## Values of band gaps for crystals that contain aluminium

Calculations with PBE+U in VASP 6.6.1 yield the band gaps of the 16 crystals that contain aluminium in the table. The calculations start from structures relaxed earlier with PBEsol. The mean atomic mass is not a result of the calculations but follows from the formula.

\begin{tabular}{lrr}
\hline
crystal & band gap (eV) & mean atomic mass (u) \\
\hline
TiAlO3 (R3c) & 0.0 & 24.6 \\
La2AlRuO6 (P4/mmm) & 0.0 & 50.2 \\
Ti2AlGaO6 (R3) & 0.0 & 28.8 \\
SrAl2SnO6 (P4/mmm) & 0.0 & 35.6 \\
GdAl8Fe4 (I4/mmm) & 0.0 & 45.9 \\
SrTiAl2O6 (P4/mmm) & 0.6 & 28.5 \\
La2AlFeO6 (P4/mmm) & 0.8 & 45.7 \\
Cs2AlCuCl6 (Fm-3m) & 1.9 & 56.9 \\
VAlO3 (R-3) & 1.9 & 25.2 \\
AlFe3O6 (R3) & 2.1 & 29.1 \\
SrHfAl2O6 (P4/mmm) & 2.2 & 41.6 \\
ScAl2Cu3O6 (C2/m) & 2.4 & 32.1 \\
VAlO3 (Pnma) & 2.6 & 25.2 \\
La2AlFeO6 (C2/m) & 2.8 & 45.7 \\
La2ScAlO6 (P4/mmm) & 3.0 & 44.6 \\
Al2CoO4 (spinel) & 3.9 & 25.3 \\
\hline
\end{tabular}

The 3 crystals that contain titanium have a mean band gap of 0.2 eV, the others one of 1.8 eV. The mean atomic mass does not follow the band gap in any clear way here.